Calculation setup: PBEsol+U, code unnamed. The table gives minimum direct gap, effective electron mass and effective hole mass for 7 crystals of four elements.

| crystal | structure | minimum direct gap (eV) | electron mass (mₑ) | hole mass (mₑ) |
|---|---|---|---|---|
| RbLuTi2O6 | Amm2 | 3.1 | 1.6 | 1.43 |
| KLuTi2O6 | Amm2 | 3.1 | 1.5 | 1.41 |
| NaLuTi2O6 | Amm2 | 3.2 | 1.4 | 1.47 |
| HfTiPb2O6 | P4mm | 2.8 | 0.3 | 0.52 |
| TiSnPb2O6 | Fm-3m | 2.6 | 0.3 | 0.53 |
| AlInCdO4 | R3m | 1.1 | 0.2 | 2.58 |
| Mg3Zn2CdSe6 | P31m | 1.6 | 0.1 | 0.34 |

Sorting by effective electron mass roughly sorts by minimum direct gap as well, with a larger effective electron mass usually meaning a larger minimum direct gap. The tendency breaks for RbLuTi2O6 and NaLuTi2O6. Although the effective electron mass of RbLuTi2O6 (1.6 mₑ) is larger than that of NaLuTi2O6 (1.4 mₑ), the minimum direct gap of RbLuTi2O6 (3.1 eV) is smaller than that of NaLuTi2O6 (3.2 eV). Mean minimum direct gap: 3.1 eV for the 3 crystals that contain lutetium, 2.0 eV for the remaining ones.